## Results for films with (001) faces that contain oxygen: surface energy, mean nearest-neighbour distance and ionisation energy

We calculated the surface energy, mean nearest-neighbour distance and ionisation energy of 19 films with (001) faces that contain oxygen with PBEsol, using VASP. The results are collected in the table.

| crystal | crystal structure | film | surface energy (J/m²) | mean nearest-neighbour distance (Å) | ionisation energy (eV) |
|---|---|---|---|---|---|
| BeO(001) | P4_2/mnm | 10.8 Å | 1.913 | 1.59 | 7.03 |
| Al2SiO5(001) | Cmcm | 4.5 Å | 1.917 | 1.74 | 5.25 |
| TiGe2O6(001) | C2 | 11.6 Å | 0.726 | 1.74 | 8.35 |
| AlGaO3(001) | C2/m | 22.2 Å | 1.318 | 1.80 | 6.69 |
| BiVO4(001) | I4_1/a | 5.8 Å | 0.383 | 1.81 | 7.28 |
| TaAlO4(001) | C2/m | 12.3 Å | 0.889 | 1.87 | 6.89 |
| MgGeO3(001) | C2/m | 12.5 Å | 0.688 | 1.88 | 6.42 |
| TiO2(001) | I4_1/amd | 4.8 Å | 1.201 | 1.92 | 6.17 |
| HfO2(001) | rutile | 6.4 Å | 1.708 | 1.94 | 6.52 |
| NaTaO3(001) | Pnma | 5.5 Å | 1.025 | 1.96 | 6.13 |
| LiGaO2(001) | I4_1/amd | 6.4 Å | 1.163 | 1.98 | 5.65 |
| Hf3SnO8(001) | Immm | 6.8 Å | 0.994 | 1.98 | 7.62 |
| ScTaO4(001) | P2_1 | 15.4 Å | 1.768 | 2.00 | 4.50 |
| ScInO3(001) | C2/m | 19.7 Å | 0.804 | 2.07 | 6.47 |
| Y2O3(001) | P-42_1c | 11.7 Å | 1.321 | 2.10 | 4.07 |
| LaScO3(001) | Pnma | 8.5 Å | 1.225 | 2.11 | 5.68 |
| SrZrO3(001) | Pnma | 11.5 Å | 1.219 | 2.12 | 5.83 |
| CaO(001) | rock salt | 9.6 Å | 0.722 | 2.34 | 4.09 |
| SrO(001) | rock salt | 12.8 Å | 0.575 | 2.51 | 3.64 |

There is a tendency for the mean nearest-neighbour distance to be smaller when the ionisation energy is higher. One exception is Hf3SnO8(001). Its ionisation energy is higher than that of Al2SiO5(001) (7.62 eV against 5.25 eV), and still its mean nearest-neighbour distance, at 1.98 Å, is larger than that of Al2SiO5(001), at 1.74 Å. Of the crystals in the table, TiGe2O6(001) has the highest ionisation energy (8.35 eV) and SrO(001) the lowest (3.64 eV).